## Calculated surface energy, band gap and maximum atomic spin moment of films with (11-20) faces

The table below collects the surface energy, band gap and maximum atomic spin moment of 6 films with (11-20) faces, all of them calculated with PBE in VASP.

```
crystal         crystal structure   film  surface energy (J/m²)  band gap (eV)  max. spin moment of an atom (μB)
FePd(11-20)                  R-3m  8.2 Å                   1.64           0.00                               3.1
TiNbN2(11-20)               P-6m2  5.9 Å                   2.49           0.00                               0.3
FeNi(11-20)               WC type  7.5 Å                   2.18           0.00                               2.9
FeNi2Pt(11-20)              P-6m2  7.9 Å                   1.95           0.00                               3.0
FeCo(11-20)               WC type  3.7 Å                   2.12           0.00                               2.9
CrTe(11-20)             NiAs type  4.1 Å                   0.28           0.00                               3.7
```

Of the crystals listed, TiNbN2(11-20) has the highest surface energy, 2.49 J/m², and CrTe(11-20) the lowest, at 0.28 J/m². The maximum atomic spin moment broadly moves against the surface energy, so that crystals whose surface energy is higher tend to have a maximum atomic spin moment that is smaller.